Calculations with the unnamed plane-wave code at the r2SCAN+rVV10 level furnish the mean nearest-neighbour distance, density of states near the Fermi level and Drude plasma energy of the 6 crystals that contain titanium collected in the following table.

```
crystal   structure  mean nearest-neighbour distance (Å)  DOS within 0.2 eV of the Fermi level (states/eV per atom)  Drude plasma energy (eV)
TiAlCuPt      F-43m                                 2.64                                                      0.360                       1.9
TiAlCuIr      F-43m                                 2.62                                                      0.774                       3.9
TiAlCuRh      F-43m                                 2.61                                                      0.742                       3.9
TiAlNiCu      F-43m                                 2.55                                                      0.475                       3.3
TiTaCN          R3m                                 2.16                                                      0.323                       6.9
TiVCN           R3m                                 2.08                                                      0.408                       5.1
```

At 6.9 eV, the Drude plasma energy of TiTaCN is the highest in the table, whereas that of TiAlCuPt, at 1.9 eV, is the lowest. In most cases, the crystal with the higher Drude plasma energy of a given pair is the one with the smaller mean nearest-neighbour distance. Compare TiAlCuIr with TiAlNiCu: the Drude plasma energy is higher for TiAlCuIr (3.9 eV, against 3.3 eV), whereas the mean nearest-neighbour distance is larger (2.62 Å, against 2.55 Å).